# Crystals that contain nickel compared by density and volume per atom

Below are density and volume per atom of 7 crystals that contain nickel. None of the values is measured. They were computed in the unnamed plane-wave code with PBEsol+D4. The mean atomic mass is not a calculated result. It follows from the formula.

| crystal | structure | density (g/cm³) | volume per atom (Å³) | mean atomic mass (u) |
|---|---|---|---|---|
| Al3Ni2 | P-3m1 | 5.0 | 13.2 | 39.7 |
| TiNi | CsCl type | 6.8 | 12.9 | 53.3 |
| NiSi2 | fluorite | 5.0 | 12.8 | 38.3 |
| AlNi | Cmmm | 6.2 | 11.5 | 42.8 |
| AlNi | CsCl type | 6.2 | 11.5 | 42.8 |
| Ni2Si | P6_3/mmc | 7.7 | 10.4 | 48.5 |
| NiO | rock salt | 7.2 | 8.6 | 37.3 |

The volume per atom and the density tend to move in opposite directions. Crystals with a larger volume per atom mostly have a lower density. TiNi and AlNi (Cmmm) form an exception. TiNi has a larger volume per atom (12.9 Å³ against 11.5 Å³). Its density is higher all the same (6.8 g/cm³ against 6.2 g/cm³).

TiNi exceeds AlNi (Cmmm) in density. It does so with the larger volume per atom. The explanation is mean atomic mass: 53.3 u for TiNi, 42.8 u for AlNi (Cmmm). Density is that mass divided by volume per atom. A mean density of 5.8 g/cm³ holds for the 3 crystals that contain aluminium. The remaining ones average 6.7 g/cm³. Compare TiNi and NiSi2. Their volumes per atom are 12.9 Å³ and 12.8 Å³, nearly equal. Their densities are 6.8 g/cm³ and 5.0 g/cm³, clearly apart.